## Mean nearest-neighbour distance and formation energy of crystals of space group Amm2 that contain tin: calculated values

The mean nearest-neighbour distance and formation energy of 13 crystals of space group Amm2 that contain tin have been calculated with PBEsol, using VASP 6.6.1. The results are collected in the following table.

| crystal | mean nearest-neighbour distance (Å) | formation energy (eV/atom) |
|---|---|---|
| BaZr2SnO6 | 2.133 | −2.95 |
| Ca2ZrSnO6 | 2.093 | −2.77 |
| Ba2TiSnO6 | 2.125 | −2.77 |
| BaSn2PbO6 | 2.170 | −1.93 |
| InCuSn2O6 | 2.013 | −1.11 |
| CuAuPd4Sn2 | 2.742 | −0.38 |
| GeSnPb2S6 | 2.390 | −0.37 |
| SrCdSn2 | 3.071 | −0.28 |
| HgSn3Te3Se | 2.876 | −0.25 |
| Li4SiSnP4 | 2.388 | −0.17 |
| Mg6SnAs | 2.894 | −0.13 |
| NiCu2Ag3Sn2 | 2.697 | 0.02 |
| Ag3Sn4 | 2.948 | 0.03 |

For Ag3Sn4 a formation energy of 0.03 eV/atom was obtained, the highest in the set, and for BaZr2SnO6 one of −2.95 eV/atom, the lowest. Where the mean nearest-neighbour distance is larger, the formation energy is mostly higher too. This tendency is not followed by SrCdSn2 and NiCu2Ag3Sn2. Although SrCdSn2 has the larger mean nearest-neighbour distance (3.071 Å, compared with 2.697 Å for NiCu2Ag3Sn2), its formation energy of −0.28 eV/atom is lower than the 0.02 eV/atom of NiCu2Ag3Sn2. Averaged over the 5 crystals that contain oxygen, the formation energy is −2.31 eV/atom, while the remaining crystals average −0.19 eV/atom.